Listed here are 16 crystals of space group P4/mmm that contain nitrogen together with their Poisson's ratio, elastic constant C11 and Young's modulus, each obtained from an r2SCAN calculation in the unnamed code.

| crystal | Poisson's ratio | C11 (GPa) | Young's modulus (GPa) |
|---|---|---|---|
| Gd4BiSbN4 | 0.3138 | 84.80 | 49 |
| MgZr2BrN3 | 0.2940 | 353.37 | 183 |
| Nb4CN3 | 0.2841 | 530.32 | 413 |
| Zr2TiNbN4 | 0.2569 | 570.63 | 411 |
| Ti3NbN4 | 0.2481 | 528.73 | 458 |
| TiTaCN | 0.2322 | 568.66 | 508 |
| Li5MoAs2N | 0.2213 | 108.77 | 128 |
| Y2Sc5GaN8 | 0.2128 | 356.83 | 339 |
| Y2Sc5InN8 | 0.2125 | 359.87 | 336 |
| Sc3GaN4 | 0.2065 | 433.04 | 375 |
| Y2Sc5AlN8 | 0.2030 | 366.24 | 356 |
| Li5HfAs2N | 0.2013 | 131.72 | 122 |
| ScTiN2 | 0.1965 | 497.81 | 457 |
| YScN2 | 0.1945 | 376.74 | 341 |
| Sc2AlN3 | 0.1879 | 466.82 | 416 |
| Li5TiAs2N | 0.1838 | 110.76 | 125 |

For the crystals listed, the elastic constant C11 and the Poisson's ratio appear to be unrelated in any clear way. Averaged over the 7 crystals that contain scandium, the Poisson's ratio is 0.2020, compared with 0.2484 for the rest. Moving one element down its group gives the series Y2Sc5AlN8 0.2030, Y2Sc5GaN8 0.2128, Y2Sc5InN8 0.2125, and along it the Poisson's ratio changes direction.